## Films that contain indium: surface energy and band gap

This table holds surface energy and band gap for 12 films that contain indium. The values come from PBE calculations run in VASP.

```
crystal             crystal structure    film  surface energy (J/m²)  band gap (eV)
Cs2ScInF6(110)                  Fm-3m  13.4 Å                  0.119          3.682
InTe(10-10)                 NiAs type  15.0 Å                  0.225          0.000
InSn(10-10)                 NiAs type   8.0 Å                  0.314          0.000
InAg(100)                        C2/m  14.4 Å                  0.428          0.000
Al3In2As3P2(11-20)                R3m   4.1 Å                  0.488          1.914
Al2InAs3(11-20)                  P3m1   8.3 Å                  0.558          1.209
AlGaInAs3(010)                   Imm2   6.2 Å                  0.599          0.320
Li3GaIn(11-20)                    R3m  11.5 Å                  0.674          0.000
Al2GaIn2P5(010)                    Cm   8.0 Å                  0.693          1.421
Al5In(010)                       C2/m   4.5 Å                  0.902          0.000
Ga2InN3(100)                   Cmc2_1  15.0 Å                  1.513          1.065
TiNbInC(11-20)                  P-6m2   4.7 Å                  2.077          0.000
```

No crystal here exceeds the surface energy of TiNbInC(11-20), which is 2.077 J/m², and none falls below that of Cs2ScInF6(110), which is 0.119 J/m². For these crystals, the band gap and the surface energy show no evident connection.